## Calculated ionisation energy and electron affinity of films that contain oxygen

What follows is a table of 7 films that contain oxygen together with their ionisation energy and electron affinity, each value calculated with r2SCAN in the unnamed code.

| crystal | crystal structure | film | ionisation energy (eV) | electron affinity (eV) |
|---|---|---|---|---|
| CdSnO3(11-20) | R3c | 8.3 Å | 6.74 | 5.5 |
| MgVO3(010) | Cmcm | 20.3 Å | 5.22 | 3.8 |
| ZrO2(100) | P2_1/c | 5.1 Å | 7.64 | 3.8 |
| MgZnO2(10-10) | R-3m | 3.5 Å | 5.60 | 3.6 |
| ZrGe2O6(10-11) | P-31m | 12.4 Å | 7.38 | 3.6 |
| SiO2(100) | rutile | 8.4 Å | 9.07 | 3.5 |
| LaSO(110) | Cmce | 5.4 Å | 4.18 | 1.7 |

Looking at the ionisation energy column, SiO2(100) stands at the top with 9.07 eV, whereas LaSO(110), at 4.18 eV, has the lowest ionisation energy of the table. No clear connection between the electron affinity and the ionisation energy can be seen in these results.